Table: transverse speed of sound, minimum optical phonon frequency, volume per atom and elastic constant C12 of crystals of space group P3m1

We look at 11 crystals of space group P3m1. Their transverse speed of sound, minimum optical phonon frequency, volume per atom and elastic constant C12 were calculated with LDA. The code was VASP.

| crystal | transverse speed of sound (km/s) | min. optical phonon at Γ (cm⁻¹) | volume per atom (Å³) | C12 (GPa) |
|---|---|---|---|---|
| Si7PbC8 | 5.803 | 60 | 11.05 | 108 |
| B3SbAsP | 4.789 | 105 | 14.10 | 59 |
| AlGa2N3 | 4.643 | 123 | 10.82 | 128 |
| Al2PN | 4.551 | 144 | 14.68 | 82 |
| B6Sb5P | 3.982 | 59 | 16.59 | 56 |
| Al3SbAsP | 3.221 | 53 | 23.64 | 44 |
| Al5Ni2Cu2Pt | 3.138 | 75 | 13.73 | 107 |
| Ga3SbAsP | 2.798 | 47 | 23.11 | 43 |
| YGaN2 | 2.640 | 119 | 14.25 | 96 |
| Mg3TeS2 | 2.321 | 43 | 25.09 | 40 |
| Hg6TeSe3S2 | 1.331 | 14 | 27.89 | 50 |

AlGa2N3 has the highest elastic constant C12, at 128 GPa. Mg3TeS2 has the lowest, at 40 GPa. Volume per atom and elastic constant C12 tend to move in opposite directions. Where the volume per atom is larger, the elastic constant C12 is usually lower. Hg6TeSe3S2 and Ga3SbAsP are one exception. The volume per atom of Hg6TeSe3S2 is larger (27.89 Å³ against 23.11 Å³). But its elastic constant C12 is higher (50 GPa against 43 GPa).

Keep in mind that some of these crystals exist only on paper. The calculations do not show which ones can be made.